## Crystals that contain nickel: maximum atomic spin moment, density of states near the Fermi level and Fermi velocity

CP2K 2026.2 calculations with LDA gave the maximum atomic spin moment, density of states near the Fermi level and Fermi velocity of the 18 crystals that contain nickel in the table. Before the property calculations, each structure was relaxed with PBE.

```json
[
  {"crystal": "AlCoNi", "structure": "half-Heusler", "max. spin moment of an atom (μB)": 0.860, "DOS within 0.2 eV of the Fermi level (states/eV per atom)": 1.557, "mean Fermi velocity (×10⁵ m/s)": 1.747},
  {"crystal": "Ni2H", "structure": "R-3m", "max. spin moment of an atom (μB)": 0.226, "DOS within 0.2 eV of the Fermi level (states/eV per atom)": 1.166, "mean Fermi velocity (×10⁵ m/s)": 2.176},
  {"crystal": "Fe2CoNi", "structure": "P4/mmm", "max. spin moment of an atom (μB)": 2.897, "DOS within 0.2 eV of the Fermi level (states/eV per atom)": 1.188, "mean Fermi velocity (×10⁵ m/s)": 2.501},
  {"crystal": "MnAlNiSi", "structure": "F-43m", "max. spin moment of an atom (μB)": 0.210, "DOS within 0.2 eV of the Fermi level (states/eV per atom)": 0.592, "mean Fermi velocity (×10⁵ m/s)": 2.535},
  {"crystal": "Fe2Ni", "structure": "P-3m1", "max. spin moment of an atom (μB)": 2.667, "DOS within 0.2 eV of the Fermi level (states/eV per atom)": 1.259, "mean Fermi velocity (×10⁵ m/s)": 2.615},
  {"crystal": "ZnNiIN", "structure": "R3m", "max. spin moment of an atom (μB)": 0.994, "DOS within 0.2 eV of the Fermi level (states/eV per atom)": 0.539, "mean Fermi velocity (×10⁵ m/s)": 2.642},
  {"crystal": "Fe3Ni", "structure": "Cu3Au type", "max. spin moment of an atom (μB)": 2.677, "DOS within 0.2 eV of the Fermi level (states/eV per atom)": 1.139, "mean Fermi velocity (×10⁵ m/s)": 2.748},
  {"crystal": "Fe2CoNi", "structure": "P2/m", "max. spin moment of an atom (μB)": 2.749, "DOS within 0.2 eV of the Fermi level (states/eV per atom)": 0.982, "mean Fermi velocity (×10⁵ m/s)": 2.804},
  {"crystal": "Mn2CoNi", "structure": "P4/mmm", "max. spin moment of an atom (μB)": 3.446, "DOS within 0.2 eV of the Fermi level (states/eV per atom)": 0.674, "mean Fermi velocity (×10⁵ m/s)": 2.820},
  {"crystal": "FeCo2Ni", "structure": "Cmmm", "max. spin moment of an atom (μB)": 2.701, "DOS within 0.2 eV of the Fermi level (states/eV per atom)": 0.929, "mean Fermi velocity (×10⁵ m/s)": 2.985},
  {"crystal": "MnFeNi2", "structure": "I-4m2", "max. spin moment of an atom (μB)": 3.475, "DOS within 0.2 eV of the Fermi level (states/eV per atom)": 0.693, "mean Fermi velocity (×10⁵ m/s)": 3.228},
  {"crystal": "TiAlNiCu", "structure": "P4mm", "max. spin moment of an atom (μB)": 0.000, "DOS within 0.2 eV of the Fermi level (states/eV per atom)": 0.926, "mean Fermi velocity (×10⁵ m/s)": 3.298},
  {"crystal": "CoNiSi2", "structure": "Pmm2", "max. spin moment of an atom (μB)": 0.278, "DOS within 0.2 eV of the Fermi level (states/eV per atom)": 0.422, "mean Fermi velocity (×10⁵ m/s)": 3.551},
  {"crystal": "Fe2Ni", "structure": "I4/mmm", "max. spin moment of an atom (μB)": 2.664, "DOS within 0.2 eV of the Fermi level (states/eV per atom)": 0.808, "mean Fermi velocity (×10⁵ m/s)": 3.615},
  {"crystal": "Fe2NiCu", "structure": "P4/mmm", "max. spin moment of an atom (μB)": 2.780, "DOS within 0.2 eV of the Fermi level (states/eV per atom)": 0.768, "mean Fermi velocity (×10⁵ m/s)": 3.757},
  {"crystal": "CoNiB2", "structure": "P4/mmm", "max. spin moment of an atom (μB)": 0.502, "DOS within 0.2 eV of the Fermi level (states/eV per atom)": 0.514, "mean Fermi velocity (×10⁵ m/s)": 3.758},
  {"crystal": "MnNi2Ge", "structure": "Heusler", "max. spin moment of an atom (μB)": 3.681, "DOS within 0.2 eV of the Fermi level (states/eV per atom)": 0.642, "mean Fermi velocity (×10⁵ m/s)": 4.205},
  {"crystal": "Al2CoNi", "structure": "P4/mmm", "max. spin moment of an atom (μB)": 0.461, "DOS within 0.2 eV of the Fermi level (states/eV per atom)": 0.522, "mean Fermi velocity (×10⁵ m/s)": 4.361}
]
```

No consistent trend links density of states near the Fermi level and maximum atomic spin moment in these data.